# Formation energy and volume per atom of crystals that contain selenium

The data set contains 12 crystals that contain selenium. For each, the formation energy and volume per atom were calculated with SCAN+rVV10, using VASP.

| crystal | structure | formation energy (eV/atom) | volume per atom (Å³) |
|---|---|---|---|
| Pb2SeS | R-3m | −0.590 | 27.45 |
| ZnCd2SeS2 | Imm2 | −0.790 | 24.01 |
| CdSe | NiAs type | −0.550 | 22.99 |
| Zn3HgSe4 | P-4m2 | −0.603 | 23.85 |
| Hg2SeS | P-4m2 | −0.180 | 27.14 |
| Pt3Te4Se2 | R3 | −0.504 | 22.97 |
| Ge2SeS | R-3m | −0.216 | 20.64 |
| Ta2Se5 | Cmmm | −0.349 | 27.82 |
| TiSe5 | Cmcm | −0.637 | 24.19 |
| MgAu2SiSe3S | Cm | −0.470 | 22.86 |
| Cd2TeSe | I-42d | −0.547 | 31.27 |
| Sn2SeS | R-3m | −0.394 | 25.57 |

Values of the formation energy lie between −0.790 eV/atom, for ZnCd2SeS2, and −0.180 eV/atom, for Hg2SeS. These data do not suggest a clear dependence of the formation energy on the volume per atom. Although their volume per atom is almost equal, 27.45 Å³ for Pb2SeS and 27.14 Å³ for Hg2SeS, the formation energy differs markedly: −0.590 eV/atom against −0.180 eV/atom.